Density and volume per atom in a set of elemental crystals

For 10 elemental crystals, the density and volume per atom were calculated with PBE using VASP, and the results are collected in the table below.

```
crystal       density (g/cm³)  volume per atom (Å³)
B (R3m)                   2.6                   6.8
La (P-3m1)                6.1                  37.7
Co (Cmmm)                 7.6                  12.9
Sr (Pm-3m)                2.5                  57.1
B (I4_132)                1.3                  13.3
I (I4_1/amd)              4.8                  43.6
Ba (P-1)                  3.5                  64.5
Ho (bcc)                  8.7                  31.5
B (Ia-3d)                 2.3                   7.8
Br (P-62c)                3.3                  40.2
```

Within this set, knowing the volume per atom of a crystal says little about its density. Density equals mean atomic mass over volume per atom. When these are given in u and Å³ respectively, the result is multiplied by 1.6605 to express it in g/cm³. Averaged over the 3 crystals that contain boron, the density is 2.1 g/cm³. For the remaining crystals the average is 5.2 g/cm³.